The table lists the density and mean nearest-neighbour distance of 14 crystals that contain phosphorus, which we calculate with GFN1-xTB in tblite. We add the mean atomic mass from the formula. It is not a result of the calculations.

```
crystal      structure  density (g/cm³)  mean atomic mass (u)  mean nearest-neighbour distance (Å)
AlB7P2N6            Pm            2.157                    16                                 1.60
Al2GaInP4        P-42m            3.316                    45                                 2.42
AlB4As2P3          R3m            3.675                    31                                 2.05
AlGaAsP           P3m1            3.750                    51                                 2.43
AlGaAsP         Pmc2_1            3.791                    51                                 2.40
Al3Ga2As3P2        R3m            3.799                    51                                 2.41
Al2AsP            Pmmn            3.951                    40                                 2.53
Al5Ga2As6P          Cm            4.033                    54                                 2.41
Ga4AsP3          P-4m2            4.055                    56                                 2.45
AlGa4As3P2         R3m            4.293                    59                                 2.44
GaIn4P5            R3m            4.437                    68                                 2.53
In4BAs2P3          R3m            4.876                    71                                 2.43
In7As2P5            C2            4.877                    79                                 2.59
In5As3P2          Imm2            5.217                    86                                 2.59
```

In most cases, a higher mean atomic mass goes with a higher density. AlGaAsP (P3m1) and Al2AsP go against this tendency: AlGaAsP (P3m1) has the higher mean atomic mass (51 u against 40 u), yet its density is lower, 3.750 g/cm³ against 3.951 g/cm³. Density divides mean atomic mass by volume per atom, and AlGaAsP (P3m1) loses on volume: 22.43 Å³ against 16.80 Å³ for Al2AsP. That is why it is less dense despite its heavier atoms. In5As3P2 has the highest density in the table, 5.217 g/cm³, and AlB7P2N6 has the lowest density, 2.157 g/cm³.